**Effective hole mass and band gap of crystals of four elements**

For 7 crystals of four elements, the following table gives the effective hole mass and band gap as calculated with optB86b-vdW in VASP. The structures used here come from an earlier relaxation with PBEsol. We did not calculate the mean atomic mass. It is simply worked out from the chemical formula.

| crystal | hole mass (mₑ) | band gap (eV) | mean atomic mass (u) |
|---|---|---|---|
| Sr2ZrGeO6 (Amm2) | 1.5 | 2.45 | 43.5 |
| Zr2TiPb3O9 (Pm) | 0.6 | 2.57 | 66.4 |
| ZrTiPb2O6 (I4/m) | 0.7 | 2.09 | 64.9 |
| TaNbAg2O6 (R3) | 1.8 | 1.66 | 58.6 |
| Mg3Cd4Te6Se (Cm) | 0.3 | 1.24 | 97.7 |
| Mg2Cd2Te3Se (C2) | 0.3 | 1.42 | 91.9 |
| BaHfGa2O6 (I-42m) | 1.0 | 2.75 | 55.1 |

On the whole, crystals with a higher mean atomic mass have a smaller band gap, though not every pair follows this. Not all crystals follow this pattern. The mean atomic mass is higher for Zr2TiPb3O9 (66.4 u) than for TaNbAg2O6 (58.6 u), whereas the band gap of Zr2TiPb3O9 (2.57 eV) is larger than that of TaNbAg2O6 (1.66 eV). Of all the crystals in the table, BaHfGa2O6 has the largest band gap at 2.75 eV, while Mg3Cd4Te6Se has the smallest band gap at 1.24 eV. The 3 crystals that contain zirconium have a mean band gap of 2.37 eV. The others average 1.77 eV.